# Computed maximum shift of a host atom, outward shift of the neighbours and defect formation energy in point defects in crystals that contain niobium

For 12 point defects in crystals that contain niobium I calculated the maximum shift of a host atom, outward shift of the neighbours and defect formation energy with PBE, using Quantum ESPRESSO. The results are in the table.

```
crystal     crystal structure                                                                             defect  max. shift of a host atom (Å)  mean outward shift of neighbours (Å)  defect formation energy (eV)
TaNb4N5                 P-6m2                                          N vacancy (site 3 of 3), cell of 39 atoms                          0.021                                   0.0                          4.41
TiNbCN                    R3m                                                  C-on-N antisite, cell of 28 atoms                          0.039                                   0.0                          1.23
Nb4CoP                 P4/mcc                                                       Co vacancy, cell of 23 atoms                          0.068                                   0.0                          2.67
TiNbAlC                 P-3m1                                                       Al vacancy, cell of 31 atoms                          0.083                                   0.0                          3.12
Ti3NbAl2C2               P3m1                                         Ti vacancy (site 2 of 3), cell of 31 atoms                          0.084                                   0.1                          5.65
Ti2NbAl5                 Pmm2  Al vacancy (site 5 of 5), −3% biaxial strain in the (100) plane, cell of 31 atoms                          0.088                                   0.0                          2.18
NbSiC2                    R3m                                                       Nb vacancy, cell of 27 atoms                          0.105                                   0.1                          3.22
Nb4AsP3                    Cm                                         Nb vacancy (site 2 of 4), cell of 23 atoms                          0.110                                   0.0                          4.23
Ba2YNbO6                Fm-3m                                                       Ba vacancy, cell of 29 atoms                          0.136                                   0.1                          8.11
Nb                        bcc                                                       Nb vacancy, cell of 31 atoms                          0.143                                  -0.1                          2.54
TiNbSi4                  Amm2                                                       Ti vacancy, cell of 29 atoms                          0.178                                  -0.1                          2.03
ZrNbO4                  P-4m2                                                       Zr vacancy, cell of 23 atoms                          0.351                                   0.3                          4.10
```

I could not see any clear link between the outward shift of the neighbours and the maximum shift of a host atom in these results. Of all the crystals in the table, the Zr vacancy in ZrNbO4 came out with the largest maximum shift of a host atom, 0.351 Å, while the N vacancy in TaNb4N5 came out with the smallest maximum shift of a host atom, 0.021 Å.